The table lists band gaps for 8 crystals of three elements, calculated with PBE+D3 in VASP. Relaxation of the structures was done earlier with PBE. The column of mean atomic mass needs no calculation, since the formula fixes it.

| crystal | band gap (eV) | mean atomic mass (u) |
|---|---|---|
| SiGeO4 (P2_1/c) | 2.67 | 27.5 |
| CsLaS2 (R-3m) | 2.51 | 84.0 |
| Mg2CdO3 (P-3m1) | 1.93 | 34.8 |
| Zn2CdS3 (I-4m2) | 1.53 | 56.6 |
| GeSnO4 (Cmmm) | 0.65 | 42.6 |
| Cd6HgTe7 (R3m) | 0.20 | 126.3 |
| Si8GeC7 (Pm) | 0.00 | 23.8 |
| MgAlAu2 (P6_3/mmc) | 0.00 | 111.3 |

Sorting by the mean atomic mass gives no clear trend in the band gap.

Band gaps from PBE+D3 tend to fall below measured ones.